Mean nearest-neighbour distance, density of states near the Fermi level and work function across films that contain zirconium

Table of mean nearest-neighbour distance, density of states near the Fermi level and work function for 6 films that contain zirconium. The calculations were done in the unnamed plane-wave code with r2SCAN+SOC.

```
crystal        crystal structure    film  mean nearest-neighbour distance (Å)  DOS within 0.2 eV of the Fermi level (states/eV per atom)  work function (eV)
ZrHfC2(110)               P4/mmm   7.0 Å                                 2.27                                                      0.151               3.727
ZrB2(10-11)               P6/mmm  12.9 Å                                 2.03                                                      0.204               4.096
ZrN(001)               rock salt   4.6 Å                                 2.22                                                      0.459               2.589
Zr2WSi2(100)              P4/mbm  13.3 Å                                 2.57                                                      0.624               3.893
Zr2S(11-20)            CdI2 type   7.0 Å                                 2.53                                                      0.910               3.313
Zr2TaGe2(100)             P4/mbm   3.5 Å                                 2.75                                                      1.252               3.927
```

Density of states near the Fermi level and mean nearest-neighbour distance tend to go up together here: where the density of states near the Fermi level is higher, the mean nearest-neighbour distance is mostly larger as well. Not every pair follows it. For ZrB2(10-11) the density of states near the Fermi level is 0.204 states/eV per atom and for ZrHfC2(110) it is 0.151 states/eV per atom, but the mean nearest-neighbour distance of ZrB2(10-11) (2.03 Å) is smaller than that of ZrHfC2(110) (2.27 Å).